Calculated effective hole mass, minimum direct gap and effective electron mass of crystals that contain lead

Calculations with r2SCAN in VASP 6.6.1 gave the effective hole mass, minimum direct gap and effective electron mass of 12 crystals that contain lead. These values are collected in the table. Mean atomic mass depends only on the formula. It is not a result of the calculations.

| crystal | structure | hole mass (mₑ) | minimum direct gap (eV) | mean atomic mass (u) | electron mass (mₑ) |
|---|---|---|---|---|---|
| Cs2SnPbBr2Cl4 | I4/mmm | 0.14 | 1.4 | 89 | 0.191 |
| CsPbBrCl2 | P4/mmm | 0.20 | 2.1 | 98 | 0.233 |
| BeSn2Pb3Te6 | C2/m | 0.23 | 0.4 | 136 | 0.168 |
| Ge2PbC3 | P3m1 | 0.25 | 0.9 | 65 | 0.117 |
| HgPb5S6 | P-6m2 | 0.27 | 1.5 | 119 | 0.347 |
| Zn4PbTe4Se | R3m | 0.34 | 1.0 | 106 | 0.718 |
| CdPbTeSe | Pmm2 | 0.54 | 1.7 | 132 | 0.285 |
| PbSb2O6 | P-31m | 0.68 | 2.9 | 61 | 0.411 |
| Pb4Te2SeS | P3m1 | 0.69 | 1.2 | 149 | 1.025 |
| ScTaPb2O6 | C2/m | 0.74 | 2.9 | 74 | 0.322 |
| Pb2CBr2O3 | P4/mbm | 0.87 | 3.2 | 79 | 0.526 |
| SrTi2PbO6 | P-6m2 | 2.29 | 2.1 | 49 | 0.917 |

The effective electron mass ranges from 0.117 mₑ for Ge2PbC3 to 1.025 mₑ for Pb4Te2SeS. Crystals with a larger effective electron mass mostly have a larger effective hole mass as well. Zn4PbTe4Se and ScTaPb2O6 break the tendency. With 0.718 mₑ, the effective electron mass of Zn4PbTe4Se is larger than the 0.322 mₑ of ScTaPb2O6. Its effective hole mass, 0.34 mₑ, is smaller than the 0.74 mₑ of ScTaPb2O6. The tendency fails for Cs2SnPbBr2Cl4 and Ge2PbC3 too. With 0.191 mₑ against 0.117 mₑ, Cs2SnPbBr2Cl4 has the larger effective electron mass. Its effective hole mass, 0.14 mₑ, is smaller than the 0.25 mₑ found for Ge2PbC3. The crystals that contain selenium number 3. They have a mean effective electron mass of 0.676 mₑ. For the rest it is 0.359 mₑ.